We used VASP 6.6.1 with PBEsol to calculate the Young's modulus, heat capacity at 300 K and Grüneisen parameter of 11 crystals of space group P-3m1. The table shows what came out.

| crystal | Young's modulus (GPa) | isobaric heat capacity at 300 K (J/(K·mol of atoms)) | Grüneisen parameter at 300 K |
|---|---|---|---|
| Y3AgIr2 | 120.19 | 24.9 | 1.801 |
| Sn3TeSe2 | 76.96 | 25.6 | 2.264 |
| ZrTi2Os3 | 316.56 | 23.4 | 1.721 |
| Y3Mg2Tl | 71.32 | 25.0 | 1.363 |
| Sc3Au2Rh | 100.45 | 24.8 | 1.803 |
| CuPtSb2 | 92.03 | 25.0 | 1.984 |
| Y3CuAu2 | 93.30 | 25.4 | 1.752 |
| Pb3TeSe2 | 73.04 | 25.5 | 2.068 |
| ZnBe2Cu3 | 154.84 | 22.7 | 1.922 |
| Sc2GaN3 | 296.59 | 19.6 | 1.976 |
| AlIn2N3 | 294.40 | 20.5 | 2.109 |

The highest Young's modulus we found belongs to ZrTi2Os3, at 316.56 GPa. The lowest belongs to Y3Mg2Tl, at 71.32 GPa. Crystals with a higher Young's modulus mostly have a lower heat capacity at 300 K. Sn3TeSe2 and Y3Mg2Tl depart from this pattern. The Young's modulus is higher for Sn3TeSe2 (76.96 GPa) than for Y3Mg2Tl (71.32 GPa), yet the heat capacity at 300 K of Sn3TeSe2, at 25.6 J/(K·mol of atoms), is higher than the 25.0 J/(K·mol of atoms) found for Y3Mg2Tl. The same thing happens with ZrTi2Os3 and AlIn2N3. Even though ZrTi2Os3 has the higher Young's modulus, at 316.56 GPa versus 294.40 GPa, its heat capacity at 300 K is higher: 23.4 J/(K·mol of atoms) for ZrTi2Os3 and 20.5 J/(K·mol of atoms) for AlIn2N3.